Using GPAW 26.7.0 with PBEsol+D3(BJ), the density and lattice parameter a were calculated for 8 crystals with the rock-salt structure. The table below shows what came out. The mean atomic mass is given for reference. It follows from the formula and is not something the calculations produce.

```
crystal  density (g/cm³)  mean atomic mass (u)  a (Å)
ScS                 3.89                  38.5   5.09
ZrC                 6.91                  51.6   4.63
HfC                13.12                  95.3   4.59
ZrN                 7.63                  52.6   4.51
TaC                14.93                  96.5   4.41
TiC                 5.14                  29.9   4.26
NiO                 7.06                  37.3   4.13
LiH                 0.90                   4.0   3.89
```

The mean atomic mass and the density tend to go together here. In most cases, a crystal whose mean atomic mass is higher also has a density that is higher, although there can be exceptions. One exception is given by ScS and TiC, with values of mean atomic mass of 38.5 u and 29.9 u and values of density of 3.89 g/cm³ and 5.14 g/cm³. Here the crystal with the higher mean atomic mass, ScS, has the lower density. At first it may seem odd that ScS is less dense than TiC while having heavier atoms. The explanation lies in the space each atom occupies: 16.44 Å³ in ScS against 9.68 Å³ in TiC. Since density is mean atomic mass over volume per atom, this is enough to make ScS the less dense crystal. If we pick out the 4 crystals that contain carbon, their mean density comes to 10.03 g/cm³. The others have a mean density of 4.87 g/cm³. A simple series shows a clear trend. In TiC 5.14 g/cm³, ZrC 6.91 g/cm³, HfC 13.12 g/cm³, one element is replaced by the next one down its group, and each replacement raises the density.